### Calculated substitution energy, maximum gap near the Fermi level and change in volume per atom of point defects in crystals that contain tin

The following values are calculated, not measured: substitution energy, maximum gap near the Fermi level and change in volume per atom for 7 point defects in crystals that contain tin, obtained with PBE+D3(BJ) in GPAW 26.7.0.

| crystal | crystal structure | defect | substitution energy (eV) | max. gap near the Fermi level (eV) | change in volume (%) |
|---|---|---|---|---|---|
| TiSnF8 | Cmmm | Bi-doped, cell of 40 atoms | 7.0 | 2.000 | 5.3 |
| ZrHfSnS6 | P3m1 | Bi-doped, cell of 36 atoms | 5.0 | 0.809 | 2.1 |
| SnS2 | CdI2 type | Bi-doped, −2.4% biaxial strain in the (0001) plane, cell of 27 atoms | 1.5 | 0.717 | 0.5 |
| ZrSnS4 | P3m1 | Ga-doped, cell of 24 atoms | 0.8 | 0.545 | −3.2 |
| Sn2SeS3 | P3m1 | Ga-doped, +1% biaxial strain in the (0001) plane, cell of 24 atoms | 0.7 | 0.444 | −4.0 |
| SnSeS | P3m1 | Br-doped, cell of 27 atoms | −0.1 | 0.773 | 2.2 |
| HfSnSe4 | P-3m1 | Cl-doped, cell of 24 atoms | −0.6 | 0.377 | −0.9 |

The change in volume per atom ranges from −4.0 % for Ga-doped Sn2SeS3 to 5.3 % for Bi-doped TiSnF8. As a rule, though not without exceptions, a larger change in volume per atom goes together with a larger maximum gap near the Fermi level in this table. An exception is Br-doped SnSeS: its change in volume per atom (2.2 %) is larger than that of Bi-doped ZrHfSnS6 (2.1 %), yet its maximum gap near the Fermi level (0.773 eV) is smaller than that of Bi-doped ZrHfSnS6 (0.809 eV).

The defects are neutral, and their energies refer to atoms exchanged with the pure elements.